Listed below are 10 crystals that contain lutetium together with their formation energy and net spin moment per atom, as calculated in VASP at the PBE level. Bear in mind that the mean atomic mass is a property of the formula alone and not an output of the calculations.

```
crystal	structure	mean atomic mass (u)	formation energy (eV/atom)	net moment per atom (μB)
LuFe10Mo2	Immm	71	-0.02	1.39
LuGaFe2	Pnma	89	-0.14	1.02
Lu5Cr2In4	Pbam	131	-0.16	0.62
Lu5Fe2B2C5	Cmmm	76	-0.22	0.00
LuCr2Fe2Ge2	Pnnm	77	-0.25	0.00
Lu4Cr3Ga16	P4/mmm	86	-0.31	0.35
Lu2Al5Co3	Ibam	66	-0.49	0.00
Lu3Cr2Si3	Cmcm	89	-0.54	0.55
Lu2Ni3Ge5	Ibam	89	-0.57	0.00
Lu2CoNi2B6	Cmmm	54	-0.59	0.00
```

There is a tendency, rather than a strict rule, for a higher formation energy to accompany a larger net spin moment per atom. One case running against this is Lu5Fe2B2C5, whose formation energy (-0.22 eV/atom) exceeds that of Lu3Cr2Si3 (-0.54 eV/atom) while its net spin moment per atom (0.00 μB) is smaller than that of Lu3Cr2Si3 (0.55 μB).